For each of 12 films with (010) faces, we calculated the net spin moment per atom and density of states near the Fermi level with PBEsol, using Quantum ESPRESSO.

```
crystal            crystal structure                    film  net moment per atom (μB)  DOS within 0.2 eV of the Fermi level (states/eV per atom)
Fe3Ni2(010)                     Fmmm                   3.8 Å                      1.98                                                      1.110
CoNiPt(010)                     Imm2                   7.2 Å                      1.02                                                      1.346
FeCoB2(010)                   Pmc2_1                   3.9 Å                      0.78                                                      0.924
MnFeB2(010)                   Pmc2_1                   4.0 Å                      0.69                                                      0.762
MnW(010)                        Cmmm                   6.4 Å                      0.55                                                      1.141
Mn2Fe3Ni5B10(010)                  –  7 Å, Mn at the surface                      0.39                                                      0.545
FeNiB2(010)                     Amm2                   4.3 Å                      0.36                                                      0.763
FeSiGe(010)                     Ima2                   8.5 Å                      0.33                                                      0.621
Nb2CrCN2(010)                   Imm2                   8.6 Å                      0.25                                                      0.415
TiRuO4(010)                     Cmmm                   6.6 Å                      0.18                                                      0.684
Fe3Ni5Pd2B10(010)                  –  7 Å, Pd at the surface                      0.08                                                      0.444
Hf2VCN2(010)                    Imm2                   6.6 Å                      0.07                                                      0.313
```

Of all the crystals in the table, CoNiPt(010) has the highest density of states near the Fermi level (1.346 states/eV per atom) and Hf2VCN2(010) has the lowest density of states near the Fermi level (0.313 states/eV per atom). Where the density of states near the Fermi level is higher, the net spin moment per atom is usually larger too.

The trend has exceptions. MnW(010) has a higher density of states near the Fermi level than FeCoB2(010) (1.141 states/eV per atom against 0.924 states/eV per atom), yet its net spin moment per atom, 0.55 μB, is smaller than that of FeCoB2(010), 0.78 μB. Likewise, TiRuO4(010) has a higher density of states near the Fermi level than Mn2Fe3Ni5B10(010) (0.684 states/eV per atom and 0.545 states/eV per atom), and yet the net spin moment per atom is smaller for TiRuO4(010), with 0.18 μB as opposed to 0.39 μB for Mn2Fe3Ni5B10(010).